The following table gives calculated values for 9 point defects in crystals that contain sulfur. The change in volume per atom, maximum gap near the Fermi level and distance to the site's neighbours were computed with PBE+D3(BJ), and all runs were performed with the unnamed code.

| crystal | crystal structure | defect | change in volume (%) | max. gap near the Fermi level (eV) | mean distance to neighbours (Å) |
|---|---|---|---|---|---|
| SnS2 | CdI2 type | Al-doped, −1.6% biaxial strain in the (0001) plane, cell of 54 atoms | -1.11 | 1.290 | 2.45 |
| WSeS | P3m1 | P-doped, cell of 36 atoms | -1.11 | 0.426 | 2.43 |
| PtSnSeS3 | P3m1 | 25% Sb, −0.8% biaxial strain in the (0001) plane | 1.01 | 0.278 | 2.60 |
| AlS | P6_3mc | I-doped, cell of 48 atoms | 1.22 | 1.090 | 2.76 |
| SnSeS | P3m1 | Cl-doped, cell of 36 atoms | 0.71 | 0.316 | 2.79 |
| W2SeS3 | P3m1 | V-doped, +1% biaxial strain in the (0001) plane, cell of 24 atoms | -1.28 | 0.635 | 2.37 |
| HfS2 | CdI2 type | In-doped, cell of 27 atoms | -0.50 | 0.891 | 2.63 |
| WMo3SeS7 | P3m1 | I-doped, cell of 48 atoms | 1.15 | 0.470 | 2.77 |
| MoS2 | P6_3/mmc | As-doped, +0.75% biaxial strain in the (0001) plane, cell of 24 atoms | -1.27 | 0.472 | 2.53 |

Where the distance to the site's neighbours is larger, the change in volume per atom is usually larger too. This does not hold for Cl-doped SnSeS and I-doped AlS. The distance to the site's neighbours is 2.79 Å for Cl-doped SnSeS and 2.76 Å for I-doped AlS, while the change in volume per atom is 0.71 % and 1.22 %, so the change in volume per atom of Cl-doped SnSeS is smaller. The largest change in volume per atom in the table belongs to I-doped AlS (1.22 %), the smallest to V-doped W2SeS3 (-1.28 %).